### Calculated Poisson's ratio and mean nearest-neighbour distance for crystals that contain hafnium

For 17 crystals that contain hafnium, the Poisson's ratio and mean nearest-neighbour distance were computed at the SevenNet-l3i5 level in SevenNet and are listed here.

| crystal | Poisson's ratio | mean nearest-neighbour distance (Å) |
|---|---|---|
| Hf3VN4 (Pm-3m) | 0.3360 | 2.241 |
| HfTaSiC (R3m) | 0.3021 | 2.351 |
| ScHfN2 (P4/nmm) | 0.2709 | 2.216 |
| Hf4TiC5 (R-3m) | 0.2095 | 2.286 |
| HfO2 (rutile) | 0.3035 | 2.098 |
| Zr2HfVN4 (Pmm2) | 0.3144 | 2.191 |
| Hf4Si2GeSnO16 (P-4m2) | 0.3364 | 1.810 |
| HfNbO4 (Pc) | 0.3412 | 2.081 |
| HfZnO3 (Cm) | 0.2979 | 1.987 |
| Hf3NbO8 (C222) | 0.4133 | 2.067 |
| Hf3Ti5N8 (P4mm) | 0.2859 | 2.119 |
| HfGeO4 (Pc) | 0.3049 | 1.885 |
| Hf3Co2Ge3 (Cmcm) | 0.3748 | 2.517 |
| BaSrHf2O6 (Cmmm) | 0.2467 | 2.237 |
| Mg4Hf2SiGeN8 (P1) | 0.3129 | 1.938 |
| ScHfN2 (P4/mmm) | 0.2668 | 2.252 |
| Zr3Hf3O2 (P312) | 0.3517 | 2.255 |

The mean nearest-neighbour distance did not follow the Poisson's ratio in any clear way here. At the top of the range for Poisson's ratio was Hf3NbO8 with 0.4133. At the bottom was Hf4TiC5 with 0.2095.